# Point defects in crystals that contain silicon: defect formation energy, maximum gap near the Fermi level and maximum shift of a host atom

The table below lists the defect formation energy, maximum gap near the Fermi level and maximum shift of a host atom of 10 point defects in crystals that contain silicon, all calculated with PBE in the unnamed plane-wave code.

```
crystal    crystal structure                                                                      defect  defect formation energy (eV)  max. gap near the Fermi level (eV)  max. shift of a host atom (Å)
ZrHfSi2O8                I-4                                                Zr vacancy, cell of 59 atoms                          16.1                                3.69                           0.32
Mg2SiO4               spinel                                         Mg-on-Si antisite, cell of 56 atoms                           6.2                                4.75                           0.27
Y2Si2O7                 C2/m                                            Y interstitial, cell of 34 atoms                           4.0                                3.85                           0.74
SnSiO4                  Cmmm                                         Sn-on-Si antisite, cell of 24 atoms                           3.2                                2.03                           0.22
K2BaSi4                 Ima2                                 Ba vacancy (16-fold site), cell of 27 atoms                           2.6                                0.80                           0.99
ScInSi2O7                 C2                                           Sc interstitial, cell of 34 atoms                           1.1                                2.02                           0.84
Si2GeO6                   C2                                            F interstitial, cell of 37 atoms                           0.5                                3.99                           0.57
Si4SnC5                  R3m                                   C vacancy (site 4 of 5), cell of 29 atoms                           0.0                                1.26                           0.16
Si3Sn                  P-4m2  Li interstitial, +1.6% biaxial strain in the (001) plane, cell of 33 atoms                           0.0                                0.34                           0.04
SiGe3                   R-3m                                         Ge-on-Si antisite, cell of 72 atoms                          −0.1                                0.26                           0.05
```

There is a tendency for the maximum gap near the Fermi level and the defect formation energy to rise together: crystals with a larger maximum gap near the Fermi level usually have a higher defect formation energy. The F interstitial in Si2GeO6 and the Sn-on-Si antisite in SnSiO4 go against this. Although the F interstitial in Si2GeO6 has the larger maximum gap near the Fermi level of the two (3.99 eV and 2.03 eV), its defect formation energy of 0.5 eV is lower than the 3.2 eV of the Sn-on-Si antisite in SnSiO4. The maximum gap near the Fermi level is largest for the Mg-on-Si antisite in Mg2SiO4, at 4.75 eV, and smallest for the Ge-on-Si antisite in SiGe3, at 0.26 eV. The defects are neutral, and their energies refer to atoms exchanged with the pure elements.